We calculated the mean nearest-neighbour distance, band gap and formation energy of 20 crystals of three elements with PBEsol in ABINIT 10.8.3, and the table collects the results.

| crystal | structure | mean nearest-neighbour distance (Å) | band gap (eV) | formation energy (eV/atom) |
|---|---|---|---|---|
| Si2CO6 | C222 | 1.48 | 6.0 | -2.1498 |
| Y2Hf2O7 | C2/m | 2.00 | 4.4 | -3.5541 |
| WPbO4 | I4_1/a | 1.92 | 3.2 | -1.9506 |
| NbBiO4 | I4_1/amd | 1.93 | 2.7 | -2.0558 |
| MoPbO4 | I4_1/a | 1.91 | 2.6 | -1.8449 |
| ZrGeO4 | P-42_1m | 1.93 | 2.5 | -2.5095 |
| PtSnS4 | Imma | 2.41 | 0.6 | -0.4526 |
| Sr3SiS | Imma | 2.91 | 0.5 | -0.9888 |
| VAlFe2 | Heusler | 2.44 | 0.0 | -0.4668 |
| TiWTe8 | P422 | 2.82 | 0.0 | -0.2019 |
| SrMgSi | P-6m2 | 2.90 | 0.0 | -0.2655 |
| HfBeSi | P6_3/mmc | 2.34 | 0.0 | -0.7003 |
| Ag2BrF | P4/mmm | 2.57 | 0.0 | -0.5841 |
| AlCuRh | half-Heusler | 2.43 | 0.0 | -0.0815 |
| GaB2Sb3 | P3m1 | 2.32 | 0.0 | 0.3472 |
| MgSnO2 | P-6m2 | 2.24 | 0.0 | -1.5247 |
| In6AsN5 | P31m | 2.20 | 0.0 | 0.0222 |
| In3P2N | P3m1 | 2.35 | 0.0 | 0.0099 |
| Nb6AlSb | F4_132 | 2.68 | 0.0 | -0.2565 |
| Nb6AlSb | Pm-3 | 2.64 | 0.0 | -0.2525 |

Sr3SiS has the largest mean nearest-neighbour distance in the table, 2.91 Å, and Si2CO6 the smallest, 1.48 Å. Crystals with a larger band gap mostly have a smaller mean nearest-neighbour distance. Sr3SiS and HfBeSi go against this tendency: Sr3SiS has the larger band gap (0.5 eV against 0.0 eV), yet its mean nearest-neighbour distance, 2.91 Å, is larger than that of HfBeSi, 2.34 Å.